**Calculated mean nearest-neighbour distance, Poisson's ratio and longitudinal speed of sound of crystals that contain antimony**

Calculations with PET-OMAD-S, carried out in UPET, provide the mean nearest-neighbour distance, Poisson's ratio and longitudinal speed of sound of the 12 crystals that contain antimony listed in the table below.

```
crystal,mean nearest-neighbour distance (Å),Poisson's ratio,longitudinal speed of sound (km/s)
CdAgSb (half-Heusler),2.8366,0.450,3.09
SbSe3 (P4/mmm),2.7657,0.358,4.08
Hg2BiSbAs2 (Pc),2.8271,0.306,1.89
Ga3InBiSb2P (Cm),2.5375,0.299,3.67
AlIn2Sb2P (P3m1),2.6128,0.293,4.07
K2Ca2SbAs (P4mm),3.1287,0.286,3.46
Al6SbAs3P2 (Cm),2.4222,0.275,5.81
Al2GaSb2As (I-4m2),2.5678,0.268,4.53
IrSbSe (P2_13),2.5568,0.259,4.63
Ga4SbAsP2 (Cm),2.4007,0.259,4.86
AlB2SbAsP (Cm),2.1339,0.257,6.28
B3Sb2As (Imm2),2.1361,0.215,5.93
```

Among these crystals, the mean nearest-neighbour distance is largest for K2Ca2SbAs (3.1287 Å) and smallest for AlB2SbAsP (2.1339 Å). In most cases, a larger mean nearest-neighbour distance is accompanied by a lower longitudinal speed of sound. SbSe3 departs from this tendency: its mean nearest-neighbour distance is larger than that of Ga3InBiSb2P (2.7657 Å against 2.5375 Å), yet its longitudinal speed of sound is higher (4.08 km/s against 3.67 km/s). The same irregularity appears for K2Ca2SbAs relative to Hg2BiSbAs2. Here K2Ca2SbAs has the larger mean nearest-neighbour distance of the two, with 3.1287 Å against 2.8271 Å, and yet its longitudinal speed of sound is higher, amounting to 3.46 km/s as against 1.89 km/s for Hg2BiSbAs2.